**Calculated formation energy and mean nearest-neighbour distance of crystals that contain tantalum**

The table lists the formation energy and mean nearest-neighbour distance of 11 crystals that contain tantalum, which we calculate with r2SCAN in the unnamed code.

| crystal | formation energy (eV/atom) | mean nearest-neighbour distance (Å) |
|---|---|---|
| Ta3In5 (Im-3m) | 0.447 | 2.965 |
| TaAu2 (I4/mmm) | 0.036 | 2.824 |
| TaNbMo (P3m1) | -0.085 | 2.765 |
| TaVSi4 (P2) | -0.437 | 2.503 |
| HfTaV2Ge2 (P4mm) | -0.568 | 2.606 |
| TaNb2P3 (P2/m) | -0.650 | 2.478 |
| TaMo2N3 (P-3m1) | -0.674 | 2.184 |
| TaMo2N3 (P6_3/mmc) | -0.675 | 2.182 |
| Hf3TaC4 (Pm-3m) | -1.060 | 2.294 |
| Hf3TaN4 (P4/mmm) | -1.650 | 2.224 |
| Ta3VO10 (P1) | -2.906 | 1.834 |

With 0.447 eV/atom, Ta3In5 tops the table in formation energy, and Ta3VO10 comes last with -2.906 eV/atom. A higher formation energy largely goes together with a larger mean nearest-neighbour distance, though not for every pair of crystals. The tendency does not hold for TaMo2N3 (P-3m1) and Hf3TaC4. With a formation energy of -0.674 eV/atom, TaMo2N3 (P-3m1) exceeds Hf3TaC4 (-1.060 eV/atom) in this respect, but its mean nearest-neighbour distance of 2.184 Å is smaller than that of Hf3TaC4, which is 2.294 Å.